With LDA in CP2K, we calculate the mean nearest-neighbour distance, formation energy and band gap of 12 crystals of space group Cm that contain sulfur and list them below. The column of mean atomic mass needs no calculation. We read it off the formula.

```
crystal,mean atomic mass (u),mean nearest-neighbour distance (Å),formation energy (eV/atom),band gap (eV)
Bi2Sb2TeSe2S3,104.32,2.6473,-0.2465,0.28
Sn4TeSe6S,92.36,2.6918,-0.2952,0.00
SiTe3S,88.59,2.5766,0.0456,0.00
Co3Ni3Sn4Te2S2,81.93,2.3266,-0.1738,0.00
GeSnSb4Te2S6,80.42,2.6766,-0.2771,0.00
Ge3TeSeS,76.09,2.5810,-0.1970,0.32
Mo4Te2SeS5,73.19,2.4460,-0.8068,0.60
MgZn2CdSe3S,67.06,2.4081,-0.8082,1.19
Zn4Se3S,66.31,2.3617,-0.7376,1.36
CoMoSe2S2,62.82,2.3033,-0.5064,0.00
Mg4Se3S,45.77,2.5046,-1.2370,2.45
Mg3ZnS4,33.32,2.3694,-1.2955,2.65
```

Where the formation energy is higher, the band gap tends to be smaller. The tendency fails for Ge3TeSeS against CoMoSe2S2: the formation energy of Ge3TeSeS is higher (-0.1970 eV/atom versus -0.5064 eV/atom), and still its band gap is larger (0.32 eV versus 0.00 eV). The mean band gap comes to 2.10 eV for the 3 crystals that contain magnesium, against 0.28 eV for the rest.